In this section I turn to 18 crystals that contain potassium. Their band gaps, as listed below, come from calculations with GLLB-SC that I carried out in GPAW 26.7.0. I did not relax the structures with the method used for the properties but beforehand, with r2SCAN. Unlike the other columns, the mean atomic mass requires no calculation of the kind described here, since it is fixed by the formula.

| crystal | structure | band gap (eV) | mean atomic mass (u) |
|---|---|---|---|
| K3InF6 | Fm-3m | 9.9 | 35 |
| KCl | rock salt | 9.9 | 37 |
| KCl | CsCl type | 9.4 | 37 |
| KSrCO3F | P-6m2 | 8.8 | 29 |
| KZnF3 | cubic perovskite | 7.1 | 32 |
| K3BiCl6 | Fm-3m | 6.4 | 54 |
| KCdF3 | cubic perovskite | 6.2 | 42 |
| KCO2 | C2/m | 5.9 | 21 |
| KAs4BrO6 | P6/mmm | 5.3 | 43 |
| KTaO3 | cubic perovskite | 4.4 | 54 |
| K2AgSbF6 | Fm-3m | 4.0 | 42 |
| KTi2BiO6 | Fm-3m | 3.8 | 44 |
| Cs2KAsI6 | Fm-3m | 3.7 | 114 |
| K3AuO | Pm-3m | 3.0 | 66 |
| KSn2I5 | I4/mcm | 2.6 | 114 |
| KMgBi | P4/nmm | 1.7 | 91 |
| K2AgSbI6 | Fm-3m | 0.7 | 107 |
| KSnI3 | cubic perovskite | 0.6 | 108 |

I find that mean atomic mass and band gap tend to move in opposite directions: where the mean atomic mass is higher, the band gap is usually smaller. I note an exception in KCl (rock salt) and KCO2. Although KCl (rock salt) has a higher mean atomic mass (37 u) than KCO2 (21 u), its band gap of 9.9 eV is larger than the 5.9 eV found for KCO2. Among the crystals that contain iodine, of which there are 4, the band gap averages 1.9 eV, while among the rest it averages 6.1 eV.